For 6 crystals of space group Fmm2 that contain tin I calculated the volume per atom and lattice parameter c with GFN1-xTB, using tblite. The results are in the table.

```
crystal     volume per atom (Å³)   c (Å)
Si4Ge3Sn                  23.770  11.423
Si9Ge2Sn                  24.182  10.005
Si4GeSn3                  25.617  11.758
Si2Ge4SnPb                26.569  11.915
Si3Ge4Sn                  24.151  11.469
Si2Ge3Sn3                 26.592  11.861
```

There was a general tendency for a larger volume per atom to go with a larger lattice parameter c. Si9Ge2Sn and Si4Ge3Sn did not fit this. The volume per atom of Si9Ge2Sn was larger (24.182 Å³ against 23.770 Å³), but its lattice parameter c was smaller, 10.005 Å against 11.423 Å. Of all the crystals in the table, Si2Ge4SnPb came out with the largest lattice parameter c, 11.915 Å, while Si9Ge2Sn came out with the smallest lattice parameter c, 10.005 Å.